## The volume per atom, shear modulus and minimum optical phonon frequency of crystals of space group Fd-3m

The table below listed the volume per atom, shear modulus and minimum optical phonon frequency of 10 crystals of space group Fd-3m, all calculated with MACE-MPA-0 in MACE 0.3.16.

```
crystal	volume per atom (Å³)	shear modulus (GPa)	min. optical phonon at Γ (cm⁻¹)
KTe2O6	16.082	48.58	42
In3Te4	34.806	9.42	12
Hf3N4	13.124	75.73	41
MgNiO2	9.672	104.61	176
Cd2As2O7	11.215	88.23	86
Ta2Ge2O7	13.207	79.64	-310
Sn2As2O7	12.640	72.86	-292
RbOs2Se6	27.992	15.55	-62
CsSe2O6	13.884	66.79	-217
Ta2Hg2O7	13.576	67.32	30
```

The table showed a tendency for the shear modulus to be lower in crystals whose volume per atom was larger. For Ta2Ge2O7 compared with Sn2As2O7, the tendency was reversed. The volume per atom was 13.207 Å³ against 12.640 Å³, while the shear modulus was 79.64 GPa against 72.86 GPa, so Ta2Ge2O7 had the larger volume per atom and still the higher shear modulus. We split the table into the 7 crystals that contain oxygen and the others. The mean volume per atom was 12.897 Å³ for the first group and 25.307 Å³ for the second.

We read each negative entry in the phonon table as an imaginary frequency. Such a frequency meant that the structure, as it was built, was not stable.